### Data set on aluminium vacancies, with outward shift of the neighbours and defect formation energy

For 17 aluminium vacancies, outward shift of the neighbours and defect formation energy were calculated with MACE-MPA-0 in MACE 0.3.16 and are given in the table.

```
crystal     crystal structure                                                      defect  mean outward shift of neighbours (Å)  defect formation energy (eV)
Al4InSb5                  R3m                  Al vacancy (site 2 of 4), cell of 29 atoms                                −0.214                         1.717
AlGaSbAs                   Pm        Al vacancy (next to 3 As and 1 Sb), cell of 31 atoms                                −0.184                         1.955
Al8AsP7                   R3m                  Al vacancy (site 4 of 8), cell of 47 atoms                                −0.150                         3.986
AlIn2As3                I-4m2                                Al vacancy, cell of 29 atoms                                −0.143                         2.439
AlGa2P3                  P3m1                                Al vacancy, cell of 23 atoms                                −0.140                         3.326
TaNb3Al12                P2/m                  Al vacancy (site 2 of 6), cell of 31 atoms                                −0.046                         2.156
Al3NiPd                  P3m1  Al vacancy (next to 6 Al, 3 Ni and 3 Pd), cell of 29 atoms                                −0.035                         2.211
Hf6Al2CN                 C2/m                                Al vacancy, cell of 29 atoms                                −0.030                         2.453
Al3Co                  P4/mmm                 Al vacancy (13-fold site), cell of 31 atoms                                −0.026                         1.461
Ti2AlN               P6_3/mmc                                Al vacancy, cell of 31 atoms                                 0.005                         2.591
Al3GaO6                    R3                  Al vacancy (site 3 of 3), cell of 39 atoms                                 0.158                        11.932
ZnAl2O4                spinel                                Al vacancy, cell of 27 atoms                                 0.194                        11.518
HfTiAl4O10               Amm2                  Al vacancy (site 1 of 2), cell of 47 atoms                                 0.200                        10.652
Al2O3                    C2/m                  Al vacancy (6-fold site), cell of 29 atoms                                 0.218                         4.656
Al2SiO5                  Pnnm                  Al vacancy (6-fold site), cell of 31 atoms                                 0.251                        11.942
ScAlN2                    R3m                                Al vacancy, cell of 27 atoms                                 0.501                         7.165
Zr2Al4C5                 R-3m                  Al vacancy (site 1 of 2), cell of 43 atoms                                 0.782                         4.163
```

At the top of the range in defect formation energy stood the Al vacancy in Al2SiO5 with 11.942 eV, and at the bottom the Al vacancy in Al3Co with 1.461 eV. On the whole, a higher defect formation energy went with a larger outward shift of the neighbours in this table. Against this tendency, the Al vacancy in Al8AsP7 had a higher defect formation energy than the Al vacancy in Al3Co (3.986 eV and 1.461 eV) but a smaller outward shift of the neighbours (−0.150 Å and −0.026 Å). Each defect was neutral, and its energy was calculated for exchange of atoms with the pure elements.